**Density, volume per atom, band gap and formation energy of selected crystals that contain oxygen**

Below, 12 crystals that contain oxygen with their density, volume per atom, band gap and formation energy, each value calculated at the SCAN level in VASP.

```
crystal            structure  density (g/cm³)  volume per atom (Å³)  band gap (eV)  formation energy (eV/atom)
SiO2                I4_1/amd            3.902                  8.52          7.159                       −2.89
AlPO4                    I-4            2.209                 15.28          6.448                       −2.96
HfO2                I4_1/amd            8.524                 13.67          5.016                       −3.89
Si3SnO8                 Immm            5.180                  8.84          4.494                       −2.56
KNa3Te2O6                P-3            3.964                 16.03          3.843                       −1.63
Ba2TiSnO6              Fm-3m            6.660                 13.39          3.358                       −3.02
LaLuMgO4                I4mm            7.667                 12.44          3.357                       −3.44
BaLaTiAlO6             F-43m            6.302                 11.78          3.228                       −3.56
In6MoO12                 R-3            6.945                 12.29          2.663                       −1.91
Hf2WMoO10                 Pm            7.442                 12.70          1.254                       −2.78
TaHgO3      cubic perovskite           11.168                 12.77          0.000                       −2.02
NaLaTa2O6              Fm-3m            8.086                 12.73          0.000                       −3.01
```

Band gap and density run against each other here: a larger band gap mostly comes with a lower density. HfO2 goes against this: its band gap is larger than that of BaLaTiAlO6 (5.016 eV against 3.228 eV), yet its density is higher (8.524 g/cm³ against 6.302 g/cm³). Of all entries, TaHgO3 has the highest density, at 11.168 g/cm³. AlPO4 has the lowest, at 2.209 g/cm³.